For each of 9 films with (110) faces, the table gives surface energy and mean nearest-neighbour distance. The values come from calculations with PET-MAD-S 1.6, carried out in UPET.

| crystal | crystal structure | film | surface energy (J/m²) | mean nearest-neighbour distance (Å) |
|---|---|---|---|---|
| MgAg(110) | CsCl type | 9.3 Å | 0.97 | 2.8250 |
| W(110) | bcc | 9.0 Å | 3.53 | 2.6736 |
| CuPd(110) | CsCl type | 6.3 Å | 1.65 | 2.5617 |
| Li2GaPd(110) | F-43m | 12.8 Å | 0.96 | 2.5532 |
| Al4CuPt(110) | Cmme | 8.9 Å | 1.33 | 2.4911 |
| TiNbSi4(110) | F222 | 8.3 Å | 2.58 | 2.4803 |
| TiSiGe(110) | F222 | 6.3 Å | 1.62 | 2.4682 |
| AlGaNi2(110) | Heusler | 4.1 Å | 1.60 | 2.4629 |
| TaNbWC3(110) | I4mm | 6.6 Å | 1.23 | 2.1343 |

The data give no consistent trend of surface energy with mean nearest-neighbour distance. Although Al4CuPt(110) and TiNbSi4(110) are close in mean nearest-neighbour distance, at 2.4911 Å and 2.4803 Å, they differ clearly in surface energy, at 1.33 J/m² and 2.58 J/m². The highest surface energy in the table belongs to W(110) (3.53 J/m²), the lowest surface energy to Li2GaPd(110) (0.96 J/m²).